For 8 crystals that contain lead, we calculated the volume per atom and density with PBE, using the unnamed plane-wave code. The results are collected in the table that follows. Unlike the other columns, the mean atomic mass requires no calculation of the crystal. The formula alone fixes it.

| crystal | volume per atom (Å³) | mean atomic mass (u) | density (g/cm³) |
|---|---|---|---|
| FePb (CsCl type) | 19.6 | 131.52 | 11.13 |
| PbF2 (P-3m1) | 23.2 | 81.73 | 5.85 |
| Lu3Pb3As2 (Pmmm) | 25.6 | 162.04 | 10.53 |
| SnPb3Se4 (I4/mmm) | 29.5 | 132.02 | 7.42 |
| PbSb3 (Im-3m) | 31.2 | 143.12 | 7.61 |
| AuPb5 (P4/mmm) | 37.8 | 205.50 | 9.02 |
| Pb2Te (antifluorite) | 37.9 | 180.67 | 7.92 |
| CdPb3Te2 (P-6m2) | 38.2 | 164.87 | 7.16 |

The largest volume per atom belongs to CdPb3Te2 (38.2 Å³), while FePb has the smallest (19.6 Å³). Crystals with a higher mean atomic mass tend to have a larger volume per atom as well. Compare AuPb5 and CdPb3Te2: the mean atomic mass is higher for AuPb5 (205.50 u, against 164.87 u), while the volume per atom is smaller (37.8 Å³, against 38.2 Å³). Although FePb and SnPb3Se4 share almost the same mean atomic mass, 131.52 u and 132.02 u, the volume per atom of FePb is 19.6 Å³ and that of SnPb3Se4 is 29.5 Å³.